The table lists volume per atom and formation energy for 9 crystals that contain niobium, calculated with PBEsol in VASP.

```
crystal     structure  volume per atom (Å³)  formation energy (eV/atom)
MgNbAl2O6         R32                 9.363                     -2.7163
LiNbSO           C2/m                12.925                     -1.8132
ZrNb7N8          Cmmm                10.643                     -1.3079
ZrNb7N8          Pmmm                10.641                     -1.3070
ZrNbPd2Si4         Pm                15.480                     -0.5323
NbAl2Co         I-4m2                14.152                     -0.2307
Ta2NbC3           P-6                11.912                     -0.1204
BaNbPt4         F-43m                18.482                     -0.1099
Nb3W             Pmma                16.940                     -0.0276
```

The formation energy is highest for Nb3W (-0.0276 eV/atom) and lowest for MgNbAl2O6 (-2.7163 eV/atom). On the whole, the formation energy is higher for crystals whose volume per atom is larger. Not every pair fits. Although the volume per atom of LiNbSO is larger than that of ZrNb7N8 (Pmmm) (12.925 Å³, 10.641 Å³), its formation energy, -1.8132 eV/atom, is lower than the -1.3070 eV/atom of ZrNb7N8 (Pmmm).